The formation energy and shear modulus of 13 crystals of space group P1 appear in the table that follows. They come from calculations with PET-OMat-S, carried out in UPET 0.3.1.

```
crystal        formation energy (eV/atom)  shear modulus (GPa)
CsRbSn4Br5Cl5                       −1.33                  4.1
Ba4Sn3PbS8                          −1.31                 10.9
Mg7Zn2CdSe4S6                       −1.15                 19.7
HfSi4GeN8                           −0.88                 87.8
AlGaIn2Se4S2                        −0.54                 18.6
Al7SbAs3P3                          −0.48                 40.2
Co2NiPdSi4                          −0.45                 64.9
Al7Sb3AsP3                          −0.37                 36.9
Pd3Pt5Se8                           −0.32                 29.4
GeSn2TeSe3                          −0.26                 10.6
ZnAg2HgAs2S6                        −0.22                 15.5
BeCu2GeTe3Se                        −0.21                 26.6
AlGaBiP                             −0.11                 27.2
```

In this table there is no clear relation between the formation energy and the shear modulus.